Maximum zone-centre phonon frequency without LO shift and minimum optical phonon frequency of crystals of space group Cm from calculation

I ran PBE calculations in VASP 6.6.1 for 10 crystals of space group Cm, and the table gives the maximum zone-centre phonon frequency without LO shift and minimum optical phonon frequency that came out of them. I did not calculate the mean atomic mass. It comes directly from the chemical formula.

| crystal | max. phonon at Γ, no LO shift (cm⁻¹) | min. optical phonon at Γ (cm⁻¹) | mean atomic mass (u) |
|---|---|---|---|
| AlB2N3 | 1284 | 158 | 15.1 |
| SnPb2SeS2 | 224 | 41 | 112.7 |
| Al4InAs2P3 | 418 | 59 | 46.6 |
| ScBN2 | 1717 | −490 | 20.9 |
| AlGaIn2O6 | 691 | 59 | 42.2 |
| NbVAs4 | 314 | 123 | 73.9 |
| Zn4TeSe3 | 208 | 48 | 78.3 |
| Mg3ZnS4 | 351 | 79 | 33.3 |
| Ga4SbAs2P | 333 | 51 | 72.7 |
| AlGaIn2N4 | 666 | 92 | 47.8 |

A higher mean atomic mass usually goes with a lower maximum zone-centre phonon frequency without LO shift here. Compare AlGaIn2N4 with Mg3ZnS4. Although AlGaIn2N4 has the higher mean atomic mass, 47.8 u against 33.3 u, its maximum zone-centre phonon frequency without LO shift of 666 cm⁻¹ is higher than that of Mg3ZnS4, 351 cm⁻¹. Before reading the table, keep in mind that a negative frequency is my way of recording an imaginary one. If a structure shows an imaginary frequency, it is not stable in this form.